Calculated maximum zone-centre phonon frequency without LO shift and band gap of crystals that contain lead

The table below lists the maximum zone-centre phonon frequency without LO shift and band gap of 14 crystals that contain lead, which we calculate with LDA in Quantum ESPRESSO.

```
crystal	structure	max. phonon at Γ, no LO shift (cm⁻¹)	band gap (eV)
BaTi2PbO6	Fm-3m	793	1.820
BaZr2PbO6	Cmmm	779	3.067
BaZr2PbO6	Cm	739	3.432
HfPbO3	cubic perovskite	604	2.394
PbTiO3	cubic perovskite	508	1.543
Sc3AlPb	Pm-3m	456	0.000
ZrPbSeO2	P4/mmm	434	0.835
Sc3GaPb	Pm-3m	363	0.000
MgPbSe2	R3m	281	0.986
CdPbS2	P-4m2	268	0.929
TaNi2Pb	Heusler	161	0.000
CaPb3	Cu3Au type	158	0.000
AuPb2	I4/mcm	141	0.000
BaPb3	Cu3Au type	119	0.000
```

The maximum zone-centre phonon frequency without LO shift ranges from 119 cm⁻¹ for BaPb3 to 793 cm⁻¹ for BaTi2PbO6. In most cases, a larger band gap goes together with a higher maximum zone-centre phonon frequency without LO shift. One departure is seen for CdPbS2, whose band gap of 0.929 eV is larger than the 0.000 eV of Sc3AlPb, while its maximum zone-centre phonon frequency without LO shift of 268 cm⁻¹ is lower than the 456 cm⁻¹ of Sc3AlPb. The tendency also fails for BaZr2PbO6 (Cm) and BaTi2PbO6. BaZr2PbO6 (Cm) reaches a larger band gap than BaTi2PbO6, 3.432 eV against 1.820 eV, and still ends up with a lower maximum zone-centre phonon frequency without LO shift: 739 cm⁻¹ compared with 793 cm⁻¹. For the 6 crystals that contain oxygen, the mean maximum zone-centre phonon frequency without LO shift is 643 cm⁻¹. For all others it is 243 cm⁻¹.